### Crystals that contain sulfur and their minimum direct gaps

We consider here 12 crystals that contain sulfur, whose minimum direct gaps were computed with vdW-DF-cx in SIESTA and are listed in the table that follows. All structures had been relaxed beforehand at the PBEsol level. Unlike the other columns, the mean atomic mass is fixed by the formula alone and was not calculated.

```
crystal    structure  mean atomic mass (u)  minimum direct gap (eV)
Ti2GaCuS6         R3                  42.1                    0.422
FeS2            Pa-3                  40.0                    0.319
Y2SO2          P-3m1                  48.4                    3.348
Sc2S3           C2/m                  37.2                    1.418
CdSnPbS3        P3m1                  89.1                    0.469
GaInS3           R32                  56.1                    0.623
Zn8Se3S5        P3m1                  57.5                    1.795
Cd5TeS4        I-4m2                  81.8                    0.653
MgS2            R-3m                  29.5                    1.091
LiAlS2           R3m                  24.5                    1.610
ZrS2          P2_1/c                  51.8                    0.846
RuS2            Pa-3                  55.1                    0.763
```

At 3.348 eV, the minimum direct gap of Y2SO2 is the largest in the table, whereas that of FeS2, at 0.319 eV, is the smallest. Within this table, the minimum direct gap and the mean atomic mass show no clear relation to one another.